This table gives calculated band gaps for 18 crystals that contain oxygen. The method is HSE06, and the program is the unnamed code. Before these calculations, all structures were relaxed with a different method, r2SCAN. The mean atomic mass in the table follows from the formula alone and needs no calculation. Some of the crystals listed exist only on paper. The calculations do not tell which of them can be made.

| crystal | structure | band gap (eV) | mean atomic mass (u) |
|---|---|---|---|
| RbScO2 | P6_3/mmc | 2.32 | 40.6 |
| W3SnO8 | Immm | 0.00 | 66.5 |
| GeO2 | Fd-3m | 5.00 | 34.9 |
| Sc2AsO | R-3m | 0.00 | 45.2 |
| Cu2SnO3 | Imm2 | 0.00 | 49.0 |
| MgO2 | Pa-3 | 6.35 | 18.8 |
| ScAuO2 | P6_3/mmc | 3.03 | 68.5 |
| SrAgO2 | P4/mmm | 0.00 | 56.9 |
| AgPO3 | Fd-3m | 2.54 | 37.4 |
| Ba2RuSnO6 | P4/mmm | 0.00 | 59.0 |
| ZrO2 | P4_2/nmc | 5.71 | 41.1 |
| SrCaNb2O6 | P4/mmm | 0.00 | 41.0 |
| TiRuO4 | Cmmm | 0.00 | 35.5 |
| Hf4O | Pm-3m | 0.00 | 146.0 |
| TiO2 | P2_1/c | 3.84 | 26.6 |
| Li4TiCO6 | C2 | 6.08 | 15.3 |
| SiGeN2O | P2_1 | 5.50 | 28.9 |
| CuCNO | P6_3mc | 3.31 | 26.4 |

Among the 3 crystals that contain tin, the mean band gap is 0.00 eV. The other crystals give a mean of 2.91 eV. Crystals with a larger band gap mostly have a lower mean atomic mass. ScAuO2 and SrCaNb2O6 go against the tendency. With 3.03 eV against 0.00 eV, the band gap of ScAuO2 is larger, while its mean atomic mass, 68.5 u, is higher than that of SrCaNb2O6, 41.0 u. ZrO2 and TiRuO4 also break the trend. The band gap of ZrO2 is larger (5.71 eV vs. 0.00 eV), but its mean atomic mass is higher (41.1 u vs. 35.5 u).